## Crystals of space group R-3: calculated formation energy, maximum atomic spin moment and volume per atom

For 14 crystals of space group R-3, the formation energy, maximum atomic spin moment and volume per atom given below were obtained from PBE calculations performed with VASP. The values of the mean atomic mass derive from the formula of each crystal, not from the calculations.

```
crystal	formation energy (eV/atom)	max. spin moment of an atom (μB)	volume per atom (Å³)	mean atomic mass (u)
FeCuC2O6	-1.155	3.9	9.8	23.94
Li3CuF6	-2.349	1.1	10.6	19.84
Mn3SeO6	-1.192	4.0	11.3	33.98
LiMnF3	-2.574	4.6	11.6	23.77
AlFeBi2O6	-1.600	4.0	12.0	59.68
La2VMnO6	-2.779	4.1	12.4	47.97
MnSnO3	-1.526	4.4	12.4	44.33
Ni6Pd14Sb7	-0.278	0.0	16.1	99.79
Y3MnNi5	-0.293	3.3	16.8	68.35
Sr2Mn14In3	0.336	3.2	17.7	67.83
Y3CrCu5	-0.095	3.4	18.6	70.72
Y3MnAu5	-0.719	3.9	21.4	145.17
Co3AuSb8	-0.106	0.0	21.6	112.32
Fe3NiSb12	-0.081	0.7	24.0	105.46
```

In general, a higher formation energy is accompanied by a larger volume per atom. An exception is FeCuC2O6: its formation energy (-1.155 eV/atom) is higher than that of La2VMnO6 (-2.779 eV/atom), yet its volume per atom (9.8 Å³) is smaller than that of La2VMnO6 (12.4 Å³).